# Results for crystals of space group C2/m: densities of states near the Fermi level

For 8 crystals of space group C2/m, the densities of states near the Fermi level were calculated with PBEsol using FLEUR. The results are tabulated below. Geometry: relaxed with PBE prior to the calculations recorded here. Mean atomic mass was not a result of the runs. It was worked out from each formula.

| crystal | mean atomic mass (u) | DOS within 0.2 eV of the Fermi level (states/eV per atom) |
|---|---|---|
| CrMoB8 | 23 | 0.1 |
| CrFeB8 | 19 | 0.1 |
| Zr2Hf3N5 | 79 | 0.3 |
| VWSi4 | 58 | 0.3 |
| Pt4Ge3 | 143 | 0.4 |
| CoPt | 127 | 1.0 |
| Ca6AlAu | 58 | 1.0 |
| FeNi2Pt | 92 | 1.3 |

The mean density of states near the Fermi level was 0.9 states/eV per atom among the 3 crystals that contain platinum and 0.4 states/eV per atom among the rest. Crystals with a higher density of states near the Fermi level mostly had a higher mean atomic mass as well. One case ran the other way: FeNi2Pt, with the higher density of states near the Fermi level (1.3 states/eV per atom against 0.4 states/eV per atom for Pt4Ge3), had a mean atomic mass of 92 u, lower than the 143 u of Pt4Ge3.